### Computed mean nearest-neighbour distance, energy above the bulk and layer spacing of selected sheets that contain germanium

For 8 sheets that contain germanium, the mean nearest-neighbour distance, energy above the bulk and layer spacing were calculated in the unnamed code with PBE+D3(BJ). The results are tabulated here.

| crystal | form | mean nearest-neighbour distance (Å) | energy above the bulk (J/m²) | layer spacing (Å) |
|---|---|---|---|---|
| TiGePTe2 | 3 layers | 2.65 | 0.597 | 9.9411 |
| GeP | 2 layers | 2.36 | 0.557 | 6.0172 |
| Cr2SiGeTe6 | 4 layers | 2.55 | 0.450 | 6.6444 |
| GeSn2Se5S | 2 layers | 2.60 | 0.388 | 5.9506 |
| GeSnSe3S | 4 layers | 2.54 | 0.387 | 5.8820 |
| GeAsSe | 2 layers | 2.41 | 0.376 | 5.8190 |
| Ge2SnSe3S3 | 3 layers | 2.51 | 0.373 | 5.9081 |
| GeSnSe2S2 | 3 layers | 2.53 | 0.372 | 5.8705 |

A larger layer spacing mostly goes with a higher energy above the bulk in this table. Compare Cr2SiGeTe6 and GeP: layer spacing 6.6444 Å against 6.0172 Å, energy above the bulk 0.450 J/m² against 0.557 J/m². Despite the larger layer spacing, Cr2SiGeTe6 has the lower energy above the bulk. Range of the energy above the bulk: from 0.372 J/m² for GeSnSe2S2 to 0.597 J/m² for TiGePTe2. Of the listed crystals, 5 contain selenium. Their mean energy above the bulk is 0.379 J/m², against 0.535 J/m² for the remainder.